Films that contain vanadium compared by mean nearest-neighbour distance, work function and maximum atomic spin moment

For 6 films that contain vanadium, the table gives the mean nearest-neighbour distance, work function and maximum atomic spin moment that r2SCAN calculations in the unnamed code yield.

| crystal | crystal structure | film | mean nearest-neighbour distance (Å) | work function (eV) | max. spin moment of an atom (μB) |
|---|---|---|---|---|---|
| Sr2VO4(001) | I4/mmm | 6.3 Å | 2.1328 | 2.0 | 0.8 |
| Zr3VW2C6(11-20) | – | 9 Å, V at the surface | 2.1161 | 3.4 | 0.6 |
| Nb2VWO8(010) | Cmm2 | 6.8 Å | 1.9285 | 4.9 | 1.7 |
| VO2(101) | rutile | 7.2 Å | 1.7538 | 5.1 | 1.5 |
| HfVO4(010) | Cmmm | 13.2 Å | 1.9212 | 5.3 | 0.9 |
| V4SeO7(110) | – | 13 Å, Se at the surface | 1.9161 | 5.6 | 1.2 |

The smallest mean nearest-neighbour distance belongs to VO2(101) (1.7538 Å), the largest mean nearest-neighbour distance to Sr2VO4(001) (2.1328 Å). Crystals with a larger mean nearest-neighbour distance mostly have a smaller work function. Compare HfVO4(010) with VO2(101): the mean nearest-neighbour distance is 1.9212 Å for HfVO4(010) and 1.7538 Å for VO2(101), while the work function is 5.3 eV and 5.1 eV. So the crystal with the larger mean nearest-neighbour distance here has the larger work function.